For 14 crystals of space group Imm2 I computed the volume per atom and transverse speed of sound with PET-MAD-S 1.6 in UPET, and the results are collected in the table below.

```
crystal	volume per atom (Å³)	transverse speed of sound (km/s)
TaNbVC3	10.514	4.055
Mg2Hg3Te4Se	33.596	1.424
AlGaBP3	17.246	4.617
In5As4P	27.854	2.150
BaGe6N8	13.823	3.709
AlGa4Sb5	29.039	2.301
Al2Ga3Sb3P2	25.289	2.800
Si4GeSn	22.804	3.483
In5Sb3P2	30.893	2.099
Hf2TiTaNbC5	11.451	4.026
Al3Ga2P4N	18.138	4.200
Al2CuAg	14.995	2.567
Sc4Cu4Se7S	23.734	1.635
ZrHfTiN3	11.183	3.914
```

As a rough rule in this table, the volume per atom is smaller for crystals whose transverse speed of sound is higher, although not every pair follows it. This does not hold for AlGaBP3 and ZrHfTiN3: the transverse speed of sound of AlGaBP3 is higher (4.617 km/s compared with 3.914 km/s), but its volume per atom is larger, 17.246 Å³ against 11.183 Å³. The mean transverse speed of sound is 3.941 km/s over the 3 crystals that contain nitrogen and 2.832 km/s over the others. The transverse speed of sound is highest for AlGaBP3, at 4.617 km/s, and lowest for Mg2Hg3Te4Se, at 1.424 km/s.